**Calculated electronic permittivity, minimum optical phonon frequency and mean nearest-neighbour distance across crystals that contain aluminium**

We computed electronic permittivity, minimum optical phonon frequency and mean nearest-neighbour distance with r2SCAN+D3(BJ) in the unnamed code for 10 crystals that contain aluminium, and the table gives the results.

```
crystal   structure  electronic relative permittivity  min. optical phonon at Γ (cm⁻¹)  mean nearest-neighbour distance (Å)
LaYAl2O6        R32                               4.2                            -83.1                               1.9829
AlAgS2         P3m1                               6.8                             39.2                               2.3987
AlAgSe2        P3m1                               8.2                             45.6                               2.5346
AlSb       wurtzite                              10.0                             50.3                               2.6592
Al4GaP5         R3m                               7.7                             67.8                               2.3591
AlPSe2S2         C2                               5.5                             68.6                               2.1446
AlCuS2        I-42d                               6.0                             82.0                               2.2639
InAlN2         P3m1                               5.6                            150.3                               1.9451
AlN        wurtzite                               4.2                            249.6                               1.8820
MgAl2O4      spinel                               2.9                            266.3                               1.9153
```

At one end of the mean nearest-neighbour distance range we find AlSb with 2.6592 Å, and at the other end AlN with 1.8820 Å. As a rule, crystals with a higher electronic permittivity here also have a larger mean nearest-neighbour distance, though not every pair follows it. The tendency does not hold for Al4GaP5 and AlAgS2. The electronic permittivity is 7.7 for Al4GaP5 and 6.8 for AlAgS2, while the mean nearest-neighbour distance is 2.3591 Å and 2.3987 Å respectively, so the mean nearest-neighbour distance of Al4GaP5 is smaller. A quick reading tip for the table: negative entries are imaginary frequencies, and any imaginary frequency tells us this form of the structure is not stable.